Crystals that contain calcium: formation energy, volume per atom and static permittivity

Listed here are 7 crystals that contain calcium together with their formation energy, volume per atom and static permittivity, each value having been calculated at the PBE level in Quantum ESPRESSO 7.5.

| crystal | structure | formation energy (eV/atom) | volume per atom (Å³) | static relative permittivity |
|---|---|---|---|---|
| Ba3CaBr8 | Pm-3m | -2.268 | 37.034 | 11.75 |
| Ba3CaCl8 | Pm-3m | -2.548 | 31.582 | 10.80 |
| Ba3CaF8 | Pm-3m | -3.853 | 18.815 | 10.62 |
| Ca3PbF8 | Pm-3m | -3.527 | 14.947 | 12.01 |
| CaCN2 | R-3m | -0.929 | 14.783 | 8.42 |
| CaCdF4 | P4/mmm | -3.050 | 13.876 | 9.10 |
| CaTi2PbO6 | P4mm | -2.700 | 13.354 | 30.79 |

Among the crystals in the table, CaTi2PbO6 has the highest static permittivity, at 30.79, while CaCN2 has the lowest, at 8.42. The static permittivity and the formation energy show no evident connection across these crystals. Along the series Ba3CaF8 10.62, Ba3CaCl8 10.80, Ba3CaBr8 11.75, which differ only in one element from the same group, the static permittivity becomes larger at each step. With static permittivities of 10.80 and 10.62, Ba3CaCl8 and Ba3CaF8 are almost alike in this respect, whereas their formation energies, -2.548 eV/atom and -3.853 eV/atom, are clearly apart.